## Results for crystals that contain potassium, bulk modulus and shear modulus

Below, the bulk modulus and shear modulus of 9 crystals that contain potassium are shown. These values were obtained from MACE-MPA-0+D3(BJ) calculations in MACE 0.3.16.

| crystal | structure | bulk modulus (GPa) | shear modulus (GPa) |
|---|---|---|---|
| K2PtI4 | P4/mmm | 11 | 7 |
| K2PtI2Br2 | Cmmm | 11 | 8 |
| KNaLi2Te2 | Pccm | 27 | 13 |
| K3Na3Sb2O8 | P2 | 60 | 20 |
| KGdTeSe | R3m | 32 | 21 |
| KBiS2 | R-3m | 40 | 24 |
| KNa5Sb2O8 | P2 | 71 | 39 |
| KNaNbBiO6 | F-43m | 138 | 77 |
| KLaHfSnO6 | P4mm | 166 | 90 |

Averaged over the 4 crystals that contain oxygen, the bulk modulus is 109 GPa. Averaged over the others, it is 24 GPa. A tendency is seen between shear modulus and bulk modulus. Where the shear modulus is higher, the bulk modulus is mostly higher too. One exception is KGdTeSe compared with K3Na3Sb2O8: KGdTeSe has the higher shear modulus of the two (21 GPa against 20 GPa), yet its bulk modulus is lower (32 GPa against 60 GPa).